Results for crystals that contain bromine: band gaps

Below are 12 crystals that contain bromine with their band gaps, as calculated in the unnamed code with PBE+D3(BJ). The mean atomic mass in the table comes straight from the formula, not from the calculations.

| crystal | mean atomic mass (u) | band gap (eV) |
|---|---|---|
| HBr (Cmc2_1) | 40.46 | 4.73 |
| WBrCl3O (P1) | 64.35 | 1.59 |
| LiBr (zinc blende) | 43.42 | 5.11 |
| WBr2Cl2 (Cmmm) | 82.91 | 0.00 |
| Bi2Br3 (P-3m1) | 131.53 | 0.00 |
| Cs2AgBiBr6 (Fm-3m) | 106.21 | 1.25 |
| Se3Br (I4/mmm) | 79.20 | 0.00 |
| NaBr (rock salt) | 51.45 | 4.27 |
| ZnW2Br4 (P-3m1) | 107.53 | 0.00 |
| CsPbBr3 (cubic perovskite) | 115.96 | 1.63 |
| Si2Br3 (P-3m1) | 59.18 | 0.00 |
| BeBr2 (CdCl2 type) | 56.27 | 3.97 |

The 3 crystals that contain tungsten have a mean band gap of 0.53 eV, the others one of 2.33 eV. On the whole, the band gap and the mean atomic mass move in opposite directions: a larger band gap tends to come with a lower mean atomic mass. CsPbBr3 and Si2Br3 go the other way. Although the band gap of CsPbBr3 (1.63 eV) is larger than that of Si2Br3 (0.00 eV), the mean atomic mass of CsPbBr3 (115.96 u) is higher than that of Si2Br3 (59.18 u).